# Calculated formation energy, volume per atom and net spin moment per atom of crystals that contain cobalt

The table lists formation energy, volume per atom and net spin moment per atom for 11 crystals that contain cobalt, calculated with PBE in VASP. Mean atomic masses come from the chemical formulas, not from the calculations.

| crystal | formation energy (eV/atom) | volume per atom (Å³) | net moment per atom (μB) | mean atomic mass (u) |
|---|---|---|---|---|
| MgCo4Ge6 (I-42m) | -0.253 | 15.04 | 0.00 | 63 |
| TiCoAs (Pnma) | -0.792 | 13.59 | 0.00 | 61 |
| Co4Cu5Pt3 (Pmm2) | 0.047 | 12.82 | 0.63 | 95 |
| Mn2CoRhAs2 (Pm) | -0.288 | 13.87 | 1.06 | 70 |
| CoCuPt (half-Heusler) | 0.456 | 15.03 | 0.76 | 106 |
| CoCu2Pt (P4mm) | -0.006 | 12.77 | 0.48 | 95 |
| Ta2Co3Si (P6_3/mmc) | -0.501 | 12.79 | 0.00 | 94 |
| CoWAs8 (P-31c) | -0.053 | 18.17 | 0.00 | 84 |
| Cr13CoP6 (P3m1) | -0.344 | 11.61 | 0.00 | 46 |
| Co4SnSb12 (Im-3) | -0.123 | 22.85 | 0.00 | 107 |
| TaCo2 (P6_3/mmc) | -0.214 | 12.63 | 0.26 | 100 |

Crystals with a higher mean atomic mass tend to have a higher formation energy. The tendency fails for Ta2Co3Si compared with MgCo4Ge6. Its mean atomic mass is higher (94 u against 63 u), but its formation energy is lower (-0.501 eV/atom against -0.253 eV/atom). Crystals that contain platinum (3 in the table) average 0.166 eV/atom in formation energy, while the others average -0.321 eV/atom. Densities calculated with PBE tend to be slightly too low, because the volumes are usually slightly too large.